# Calculated density of states near the Fermi level and work function of films with (001) faces

This table holds 16 films with (001) faces. For each one it gives the density of states near the Fermi level and work function, as calculated with WC in SIESTA 5.4.2. The structures used here come from an earlier relaxation with PBE.

| crystal | crystal structure | film | DOS within 0.2 eV of the Fermi level (states/eV per atom) | work function (eV) |
|---|---|---|---|---|
| VW2Si6(001) | Fmmm | 13.6 Å | 0.55 | 4.3 |
| NiS2(001) | Pnma | 8.3 Å | 0.68 | 5.0 |
| TiMoC2(001) | – | 9 Å, Mo at the surface | 0.54 | 3.9 |
| HfTiC2(001) | – | 9 Å, Hf at the surface | 0.18 | 3.8 |
| HfNbO4(001) | I4_1/a | 5.2 Å | 0.82 | 3.7 |
| AlCo(001) | P2_13 | 6.9 Å | 1.20 | 4.4 |
| NiSi(001) | Pnma | 8.4 Å | 0.47 | 4.3 |
| NiPdGe(001) | P4/nmm | 18.9 Å | 0.19 | 4.3 |
| TiTa2Si6(001) | C222 | 19.8 Å | 0.50 | 4.0 |
| PdSi(001) | P2_13 | 9.8 Å | 0.37 | 4.6 |
| W2MoSi6(001) | C2/m | 13.4 Å | 0.41 | 3.9 |
| WSiGe(001) | C2/m | 18.3 Å | 0.37 | 4.8 |
| Ti2Ag(001) | I4/mmm | 18.1 Å | 1.29 | 3.5 |
| PtSn4(001) | Ccce | 6.5 Å | 0.52 | 4.1 |
| Ni3Te2(001) | P2_1/m | 15.2 Å | 0.89 | 4.5 |
| PtSi(001) | Pnma | 14.9 Å | 0.36 | 4.7 |

The density of states near the Fermi level is highest for Ti2Ag(001) (1.29 states/eV per atom) and lowest for HfTiC2(001) (0.18 states/eV per atom). For these crystals, the density of states near the Fermi level and the work function do not seem to be related.